Overview of shear modulus, minimum optical phonon frequency, maximum zone-centre phonon frequency without LO shift and bulk modulus for crystals that contain cobalt

I've put the shear modulus, minimum optical phonon frequency, maximum zone-centre phonon frequency without LO shift and bulk modulus of 10 crystals that contain cobalt into the table below. The figures come from MACE-MPA-0 calculations run in MACE 0.3.16.

```
crystal	structure	shear modulus (GPa)	min. optical phonon at Γ (cm⁻¹)	max. phonon at Γ, no LO shift (cm⁻¹)	bulk modulus (GPa)
InCoAgSe3	Cm	12.1	34.6	215.3	41.61
Co2SeC	Pmn2_1	33.6	70.7	430.3	113.37
CoCu2Ag	Pmmm	31.4	104.9	216.2	118.40
Al7Co2Ni2Cu4	P3m1	48.9	65.4	346.7	121.24
MnCoPd	P3m1	49.7	48.6	220.3	126.07
CoNi2Cu3Sn2	Pm	44.3	77.1	217.2	137.50
CoNiMoSi6	Imm2	70.4	129.8	361.1	165.33
CoNi2Pd3	Amm2	58.1	68.0	233.1	171.22
Co5Ni2Si2Ge2	P3m1	59.7	76.9	374.4	181.15
FeCoNi2	I-4m2	93.9	181.8	246.5	192.57
```

FeCoNi2 has the highest shear modulus in the table, at 93.9 GPa, and InCoAgSe3 the lowest, at 12.1 GPa. In most cases a higher bulk modulus goes with a higher shear modulus, although there are exceptions. CoCu2Ag goes against this: its bulk modulus is higher than that of Co2SeC (118.40 GPa against 113.37 GPa), yet its shear modulus is lower (31.4 GPa against 33.6 GPa).

The calculations don't establish that all of these crystals can be made. Some are purely hypothetical.